Crystals that contain iodine compared by formation energy, mean nearest-neighbour distance and density

We calculated the formation energy, mean nearest-neighbour distance and density of 8 crystals that contain iodine with PET-OMat-S, using UPET, and collect the values below. Mean atomic masses are taken from the formulas and do not depend on the calculations.

| crystal | structure | mean atomic mass (u) | formation energy (eV/atom) | mean nearest-neighbour distance (Å) | density (g/cm³) |
|---|---|---|---|---|---|
| La2Ru2I | P6_3/mmc | 121.37 | -0.64 | 2.968 | 6.919 |
| NaAg3I4 | P-43m | 106.78 | -0.61 | 2.903 | 4.610 |
| Ni2AsI | R3m | 79.80 | 0.11 | 2.329 | 6.235 |
| CsGeI3 | P2_1/m | 117.25 | -0.96 | 3.010 | 3.965 |
| Zn2AsI | P3m1 | 83.15 | -0.20 | 2.613 | 5.600 |
| CsRbHgPdI6 | I-4m2 | 128.68 | -0.89 | 2.998 | 4.847 |
| Cd2P3I | C2/c | 74.11 | -0.26 | 2.491 | 4.969 |
| RbNaSn2I6 | P4/mmm | 110.73 | -0.89 | 3.375 | 3.760 |

No crystal in the table exceeds the density of La2Ru2I, and none falls below that of RbNaSn2I6. As the density grows, the mean nearest-neighbour distance tends to fall, though not in every case. Compare La2Ru2I and Cd2P3I: the density is 6.919 g/cm³ for La2Ru2I and 4.969 g/cm³ for Cd2P3I, while the mean nearest-neighbour distance is 2.968 Å and 2.491 Å. Against the tendency, the mean nearest-neighbour distance of La2Ru2I is larger.